Band gaps for a set of crystals that contain oxygen

For 9 crystals that contain oxygen, the table gives the band gaps. The calculations used vdW-DF-cx as implemented in SIESTA 5.4.2. All structures were first relaxed with PBEsol. The mean atomic mass needs no calculation. It follows from the formula.

| crystal | structure | band gap (eV) | mean atomic mass (u) |
|---|---|---|---|
| CO2 | P4_12_12 | 6.452 | 14.67 |
| HfO2 | P4_2/nmc | 4.589 | 70.16 |
| Ba2GeO4 | Pnma | 4.351 | 58.76 |
| La2Si3N4O3 | P-42_1m | 2.804 | 38.84 |
| CdSnO3 | R-3 | 1.080 | 55.82 |
| Cu5Ag3O4 | Cm | 0.314 | 58.78 |
| Si2SnCO8 | Pm | 0.000 | 26.24 |
| Ba2VSbO6 | Fm-3m | 0.000 | 54.34 |
| Ru2SnPb3O9 | P4/mmm | 0.000 | 72.43 |

We find no clear link between the band gap and the mean atomic mass here. The 3 crystals that contain tin have a mean band gap of 0.360 eV. The others have a mean of 3.085 eV.